**Calculated longitudinal speed of sound, elastic constant C33, minimum optical phonon frequency and Debye temperature for crystals that contain cobalt**

This table covers 11 crystals that contain cobalt. It shows longitudinal speed of sound, elastic constant C33, minimum optical phonon frequency and Debye temperature. These were computed with MACE-MPA-0, using MACE.

```
crystal            longitudinal speed of sound (km/s)  C33 (GPa)  min. optical phonon at Γ (cm⁻¹)  elastic Debye temperature (K)
CoAgRu2 (P6/mmm)                                4.653      206.1                          -150.80                            299
Co2NiRu (P-6m2)                                 6.071      371.2                           104.41                            487
Fe2CoPd (P3m1)                                  4.952      265.9                            72.33                            313
InFe2Co4Si (R-3m)                               5.977      281.1                           124.70                            449
Co2NiPd (P-6m2)                                 5.869      371.7                            95.68                            452
TaCo6Ge6 (P6/mmm)                               5.650      396.9                           -64.89                            413
NbCo2Rh (P4/mmm)                                6.329      316.2                           123.68                            474
NbCo2Cu (P3m1)                                  4.800      248.1                            71.79                            314
TaAlCoRu (P4mm)                                 5.671      334.0                           132.35                            411
Zr7Co6 (R-3m)                                   4.981      210.1                            42.02                            304
MnCoRh6 (P-6m2)                                 5.596      345.1                            87.52                            417
```

The highest longitudinal speed of sound in the table belongs to NbCo2Rh. The lowest belongs to CoAgRu2. Crystals with a higher longitudinal speed of sound mostly have a higher Debye temperature as well. The tendency does not hold for TaAlCoRu and MnCoRh6. The longitudinal speed of sound is 5.671 km/s for TaAlCoRu and 5.596 km/s for MnCoRh6. The Debye temperature is 411 K for TaAlCoRu and 417 K for MnCoRh6, so lower for TaAlCoRu.

Read the negative entries in this table as imaginary frequencies. An imaginary frequency means that the structure is not stable in this form.